### Volume per atom and Debye temperature of crystals of space group P4/nmm

For 10 crystals of space group P4/nmm we have calculated the volume per atom and Debye temperature with SevenNet-l3i5, using SevenNet, and the results are collected in the following table.

| crystal | volume per atom (Å³) | elastic Debye temperature (K) |
|---|---|---|
| SrAlP | 26.6 | 289.85 |
| LaZnSbO | 21.8 | 192.74 |
| Sc2TaNbRu4 | 16.2 | 300.79 |
| ThNi2P2 | 15.2 | 341.13 |
| ReMoO6 | 14.2 | 493.81 |
| NiIrGe | 13.5 | 233.03 |
| ZrNbC2 | 12.3 | 673.62 |
| ZrHfN2 | 12.0 | 497.25 |
| ZrTiC2 | 11.7 | 760.81 |
| MgZn2SiO5 | 10.9 | 520.23 |

Crystals with a larger volume per atom tend to have a lower Debye temperature, though the rule is not without exceptions. Exceptions exist, and Sc2TaNbRu4 and NiIrGe provide one. Although Sc2TaNbRu4 has the larger volume per atom of the two, 16.2 Å³ against 13.5 Å³, its Debye temperature of 300.79 K is higher than that of NiIrGe, 233.03 K. Averaged over the 3 crystals that contain zirconium, the volume per atom comes to 12.0 Å³, compared with 16.9 Å³ for the rest. Of all the crystals in the table, SrAlP has the largest volume per atom, 26.6 Å³, and MgZn2SiO5 the smallest, 10.9 Å³.